Exercise: mean nearest-neighbour distance and effective hole mass of crystals that contain aluminium

Below are 12 crystals that contain aluminium. Their mean nearest-neighbour distance and effective hole mass were computed at the PBE+D3 level with SIESTA.

| crystal | mean nearest-neighbour distance (Å) | hole mass (mₑ) |
|---|---|---|
| AlInO3 (P6_3/mmc) | 1.957 | 1.45 |
| Al7InP8 (R3m) | 2.388 | 0.40 |
| Al5SbAs4 (Cm) | 2.496 | 0.38 |
| Al2TeSe (R3m) | 2.569 | 0.36 |
| Al4TeSe2S (P3m1) | 2.493 | 0.32 |
| Al2BAsP2 (I-4m2) | 2.245 | 0.30 |
| AlAgTe2 (I-42d) | 2.679 | 0.27 |
| Al3SbAsP (Imm2) | 2.486 | 0.24 |
| AlGa4P5 (I-4) | 2.378 | 0.24 |
| AlGaAg2Te4 (I-4) | 2.682 | 0.19 |
| AlGa4As4P (I-4m2) | 2.455 | 0.13 |
| AlGa5As6 (Cm) | 2.484 | 0.09 |

We look for a trend between the mean nearest-neighbour distance and the effective hole mass. This table shows none.